## Calculated maximum shift of a host atom and outward shift of the neighbours of point defects in crystals that contain silicon

The table lists the maximum shift of a host atom and outward shift of the neighbours of 13 point defects in crystals that contain silicon, as calculated with Tersoff in LAMMPS.

| crystal | crystal structure | defect | max. shift of a host atom (Å) | mean outward shift of neighbours (Å) |
|---|---|---|---|---|
| Si3Ge5 | P3m1 | Si-on-Ge antisite (site 1 of 5), cell of 32 atoms | 0.036 | -0.03 |
| SiGe5 | Imm2 | Ge vacancy (next to 4 Ge), +1% biaxial strain in the (001) plane, cell of 29 atoms | 0.164 | 0.15 |
| Si9Ge | I-4m2 | Ge-on-Si antisite (site 4 of 5), cell of 50 atoms | 0.036 | 0.04 |
| SiC | R3m | C vacancy (site 4 of 5), cell of 39 atoms | 0.081 | 0.05 |
| SiGe7 | P3m1 | Si-on-Ge antisite (site 3 of 7), cell of 72 atoms | 0.035 | -0.03 |
| SiGe2 | I-4m2 | Ge vacancy (next to 4 Si), cell of 29 atoms | 0.191 | 0.19 |
| Si11Ge | P-4m2 | Ge vacancy, cell of 47 atoms | 0.160 | 0.16 |
| Si3C | P-4m2 | C vacancy, +1.2% biaxial strain in the (001) plane, cell of 31 atoms | 0.255 | -0.04 |
| SiO2 | I-4 | O vacancy (site 1 of 2), cell of 35 atoms | 0.520 | -0.30 |
| Si5Ge3 | Amm2 | Si vacancy (next to 4 Si), +4.5% biaxial strain in the (001) plane, cell of 31 atoms | 0.295 | 0.28 |
| SiGe | R3m | Ge vacancy (next to 4 Si), cell of 31 atoms | 0.226 | 0.15 |
| Si7Ge | C2/m | Si vacancy (site 2 of 5), cell of 31 atoms | 0.238 | 0.20 |
| SiGe3 | Imm2 | Ge vacancy (next to 4 Ge), cell of 31 atoms | 0.105 | 0.08 |

The values show no evident connection between the outward shift of the neighbours and the maximum shift of a host atom. The smallest maximum shift of a host atom was calculated for the Si-on-Ge antisite in SiGe7 and the largest for the O vacancy in SiO2, with values of 0.035 Å and 0.520 Å respectively.